Computed surface energy and mean nearest-neighbour distance, films with (110) faces

This table holds the surface energy and mean nearest-neighbour distance of 6 films with (110) faces, calculated with MACE-MPA-0 in MACE.

```
crystal,crystal structure,film,surface energy (J/m²),mean nearest-neighbour distance (Å)
Pt(110),fcc,15.2 Å,2.07,2.75
WMoSi4(110),C2/m,8.9 Å,2.31,2.55
FeCo2Si(110),Heusler,6.0 Å,2.03,2.39
LuTiN2(110),P4/mmm,8.9 Å,1.05,2.13
Sc2AlN3(110),I4/mmm,11.0 Å,0.99,2.09
MgO(110),rock salt,11.9 Å,1.98,2.07
```

Sorting by surface energy roughly sorts by mean nearest-neighbour distance too, since higher surface energies tend to come with larger mean nearest-neighbour distances. An exception is WMoSi4(110): its surface energy is higher than that of Pt(110) (2.31 J/m² against 2.07 J/m²), yet its mean nearest-neighbour distance is smaller (2.55 Å against 2.75 Å). Pt(110) has the largest mean nearest-neighbour distance in the table, 2.75 Å, and MgO(110) has the smallest mean nearest-neighbour distance, 2.07 Å.